Here are 15 crystals of four elements. The columns show transverse speed of sound, Poisson's ratio, maximum zone-centre phonon frequency without LO shift and formation energy. These are calculated values. The method is PET-OMat-S, and the program is UPET 0.3.1.

| crystal | transverse speed of sound (km/s) | Poisson's ratio | max. phonon at Γ, no LO shift (cm⁻¹) | formation energy (eV/atom) |
|---|---|---|---|---|
| Ga6InSb4As3 (R3m) | 2.26 | 0.258 | 242 | -0.17 |
| ZrHfAl2Pd2 (P-62m) | 2.38 | 0.338 | 308 | -0.76 |
| TiAlCoCu (P4mm) | 3.05 | 0.315 | 309 | -0.37 |
| TiVNiGe (Pmn2_1) | 2.61 | 0.356 | 310 | -0.32 |
| NaLaNi4Si2 (P-6m2) | 2.41 | 0.304 | 372 | -0.42 |
| CoPtSiGe (P2_1) | 2.12 | 0.361 | 375 | -0.30 |
| BeCd2Te2Se (I-4m2) | 1.91 | 0.306 | 436 | -0.45 |
| Y2ScInN4 (P2/m) | 4.08 | 0.247 | 560 | -1.29 |
| GaIn2AsN2 (P3m1) | 2.38 | 0.326 | 564 | 0.05 |
| Zr3Ta2CN4 (Amm2) | 3.68 | 0.274 | 572 | -1.10 |
| Hf2TiTaN4 (Cmmm) | 3.19 | 0.307 | 573 | -1.58 |
| Zr2CrMo5N8 (P2/m) | 4.56 | 0.249 | 579 | -0.68 |
| ZrHf2CN2 (P-3m1) | 3.67 | 0.242 | 601 | -1.58 |
| AlGaIn6N8 (P3m1) | 3.17 | 0.292 | 645 | -0.20 |
| TiCrAlC (P-3m1) | 4.87 | 0.195 | 681 | -0.46 |

The transverse speed of sound and the Poisson's ratio tend to move in opposite directions. A higher transverse speed of sound usually comes with a lower Poisson's ratio. An exception is TiAlCoCu compared with Ga6InSb4As3. Its transverse speed of sound is higher: 3.05 km/s versus 2.26 km/s. Its Poisson's ratio is higher: 0.315 versus 0.258. Among these crystals, CoPtSiGe has the highest Poisson's ratio. TiCrAlC has the lowest one.